Lattice parameter a and effective electron mass of crystals of space group Fm-3m that contain bromine

Here we look at 8 crystals of space group Fm-3m that contain bromine. Their lattice parameter a and effective electron mass were calculated in VASP with r2SCAN, and the table below shows the results.

| crystal | a (Å) | electron mass (mₑ) |
|---|---|---|
| Rb2SnBr6 | 10.7527 | 0.367 |
| Tl2SeBr6 | 10.4341 | 0.363 |
| K2SnBr6 | 10.6354 | 0.344 |
| CsTlBr3 | 11.6914 | 0.233 |
| K2SeBr6 | 10.4851 | 0.359 |
| Cs3LuBr6 | 12.2176 | 0.394 |
| Cs2SnBr6 | 10.9766 | 0.421 |
| K2PtBr6 | 10.3688 | 0.470 |

A plot of the lattice parameter a against the effective electron mass would show the points scattered without a clear trend.